## Density of states near the Fermi level and mean nearest-neighbour distance of crystals of space group P3m1

Here we look at 8 crystals of space group P3m1. For each one, the density of states near the Fermi level and mean nearest-neighbour distance were computed with LDA, using VASP, and the results are collected in the table.

```
crystal    DOS within 0.2 eV of the Fermi level (states/eV per atom)  mean nearest-neighbour distance (Å)
NiPtRuSi6                                                      0.259                                 2.37
GaB2SbN2                                                       0.157                                 1.67
Co2NiGe2                                                       0.822                                 2.31
TaVCN                                                          0.634                                 2.12
AlCu                                                           0.286                                 2.50
Co2NiSn2                                                       0.921                                 2.43
AuBiTe2                                                        0.308                                 2.78
Hf2GeSnC2                                                      0.342                                 2.19
```

The density of states near the Fermi level and the mean nearest-neighbour distance do not follow each other in any clear way across these crystals. Of all the crystals listed, Co2NiSn2 has the highest density of states near the Fermi level and GaB2SbN2 the lowest density of states near the Fermi level, with 0.921 states/eV per atom and 0.157 states/eV per atom.